## Lattice parameter a and density across crystals of space group P4/nmm that contain bromine

For 6 crystals of space group P4/nmm that contain bromine, the lattice parameter a and density were calculated with SevenNet-l3i5, using SevenNet 0.13.0. The results are collected in the table that follows. Unlike the other columns, the mean atomic mass was not calculated but derived from each formula.

| crystal | mean atomic mass (u) | a (Å) | density (g/cm³) |
|---|---|---|---|
| TiBrCl | 54 | 4.617 | 3.896 |
| SnBrCl | 78 | 5.062 | 4.248 |
| FeBrCl | 57 | 4.528 | 4.327 |
| PbBrCl | 108 | 5.137 | 5.596 |
| PbIBr | 138 | 5.473 | 5.949 |
| PbBrF | 102 | 4.788 | 6.742 |

Broadly speaking, lattice parameter a and mean atomic mass increase together in this table. One departure from the rule concerns TiBrCl and FeBrCl. Although TiBrCl has the larger lattice parameter a (4.617 Å, compared with 4.528 Å), its mean atomic mass of 54 u is lower than the 57 u of FeBrCl. Among these crystals, PbIBr has the largest lattice parameter a, at 5.473 Å, and FeBrCl the smallest, at 4.528 Å.